The table below lists work function, mean nearest-neighbour distance and surface energy for 11 films that contain antimony. These are calculated values, obtained with r2SCAN+rVV10 using the unnamed code.

```
crystal	crystal structure	film	work function (eV)	mean nearest-neighbour distance (Å)	surface energy (J/m²)
SbO2(001)	C2/c	3.9 Å	6.247	1.920	1.21
Rb2SbCl6(111)	Fm-3m	5.8 Å	5.210	2.711	0.15
Cu3SbTe4(100)	I-42m	15.1 Å	5.102	2.553	0.63
In2AuSb3(010)	Imm2	20.9 Å	4.880	2.722	0.57
InCu2Sb(11-20)	P-6m2	10.5 Å	4.637	2.566	1.08
NiSb2(010)	Pnnm	6.3 Å	4.518	2.494	1.14
YPtSb(110)	half-Heusler	9.2 Å	3.618	2.749	1.43
ThSb(001)	rock salt	15.7 Å	3.491	3.126	0.82
Sr2Ca2BiSbO(100)	I4mm	7.1 Å	3.395	2.734	1.12
BaSrCa2Sb2O(100)	I4mm	12.0 Å	3.076	2.759	1.08
Ca3Ag3SbAs2(10-10)	P-62m	12.5 Å	2.330	2.785	1.13
```

At the top end of the work function column sits SbO2(001) with 6.247 eV. At the bottom end sits Ca3Ag3SbAs2(10-10) with 2.330 eV. On the whole, the work function goes down as the mean nearest-neighbour distance goes up: where the mean nearest-neighbour distance is larger, the work function is usually smaller. An example that does not fit is Rb2SbCl6(111) against NiSb2(010): 2.711 Å against 2.494 Å in mean nearest-neighbour distance, but 5.210 eV against 4.518 eV in work function, so the work function of Rb2SbCl6(111) is larger. The mean nearest-neighbour distance is almost identical for Rb2SbCl6(111) (2.711 Å) and YPtSb(110) (2.749 Å), while the work function is quite different: 5.210 eV against 3.618 eV.